Below are 10 crystals of two elements, each with its heat capacity at 300 K, formation energy and longitudinal speed of sound as calculated with PBEsol in VASP.

| crystal | structure | isobaric heat capacity at 300 K (J/(K·mol of atoms)) | formation energy (eV/atom) | longitudinal speed of sound (km/s) |
|---|---|---|---|---|
| InPd3 | Cu3Au type | 25.2 | −0.44 | 4.55 |
| GaPt3 | I4/mcm | 25.0 | −0.46 | 4.32 |
| ScZn | CsCl type | 24.7 | −0.38 | 5.37 |
| Al3Pt5 | Cmmm | 24.0 | −0.92 | 4.71 |
| TiMo3 | Cmmm | 23.8 | −0.07 | 6.27 |
| TaMo2 | I4/mmm | 23.7 | −0.17 | 5.67 |
| TaAs2 | C2/m | 23.5 | −0.52 | 5.25 |
| AlSb | wurtzite | 22.8 | −0.11 | 4.65 |
| WSi2 | P6_222 | 21.6 | −0.38 | 6.68 |
| OsB2 | P6_3/mmc | 16.3 | −0.23 | 6.80 |

Where the heat capacity at 300 K is higher, the longitudinal speed of sound is mostly lower. Counter to this tendency, the longitudinal speed of sound of ScZn (5.37 km/s) is higher than that of AlSb (4.65 km/s), even though the heat capacity at 300 K of ScZn is higher (24.7 J/(K·mol of atoms) vs 22.8 J/(K·mol of atoms)). The comparison of TiMo3 with TaAs2 gives another counterexample. Although TiMo3 has the higher heat capacity at 300 K of the two (23.8 J/(K·mol of atoms) against 23.5 J/(K·mol of atoms)), its longitudinal speed of sound is higher than that of TaAs2, at 6.27 km/s against 5.25 km/s. The highest heat capacity at 300 K belongs to InPd3 (25.2 J/(K·mol of atoms)), the lowest to OsB2 (16.3 J/(K·mol of atoms)).